### Density of states near the Fermi level and surface energy of films that contain selenium

For 20 films that contain selenium, the table gives the density of states near the Fermi level and surface energy. These values come from calculations with PBEsol, carried out in GPAW.

| crystal | crystal structure | film | DOS within 0.2 eV of the Fermi level (states/eV per atom) | surface energy (J/m²) |
|---|---|---|---|---|
| GaIn2Te2Se(11-20) | P3m1 | 4.2 Å | 0.297 | 0.3 |
| CdSnSe2(110) | P4/mmm | 5.8 Å | 0.253 | 0.3 |
| AgSe(110) | zinc blende | 12.4 Å | 0.909 | 0.3 |
| NiCuTeSe(11-20) | R3m | 7.3 Å | 0.527 | 0.3 |
| Bi2TeSe(11-20) | R-3m | 9.4 Å | 0.542 | 0.3 |
| Cu2SeBr(11-20) | R3m | 5.8 Å | 1.009 | 0.3 |
| Ti2GaSeS2(100) | C2 | 10.6 Å | 0.714 | 0.5 |
| Cd3Se2S(10-10) | P-3m1 | 13.6 Å | 0.047 | 0.6 |
| CoPtSeO(11-20) | R3m | 7.7 Å | 0.714 | 0.6 |
| CoSe(10-10) | NiAs type | 9.2 Å | 0.916 | 0.7 |
| AuSe(010) | C2/m | 5.6 Å | 0.439 | 0.8 |
| PdTeSe(11-20) | P3m1 | 7.8 Å | 0.543 | 0.8 |
| Pt2TeSe2S(010) | Cm | 5.7 Å | 0.423 | 0.9 |
| PtTeSe(11-20) | P3m1 | 9.9 Å | 0.310 | 0.9 |
| Cu3Se2(100) | P-42_1m | 12.5 Å | 0.679 | 1.2 |
| Pt3Se4S2(010) | C2/m | 7.4 Å | 0.418 | 1.2 |
| Pt2Se3S(010) | Cm | 7.4 Å | 0.605 | 1.2 |
| Y2SeC(11-20) | R-3m | 5.6 Å | 0.595 | 1.7 |
| Ta2Se(100) | P4/nmm | 5.0 Å | 0.670 | 2.0 |
| Ta2SeC(010) | Imm2 | 4.8 Å | 0.739 | 2.4 |

The surface energy and the density of states near the Fermi level do not appear to be connected in any evident way here.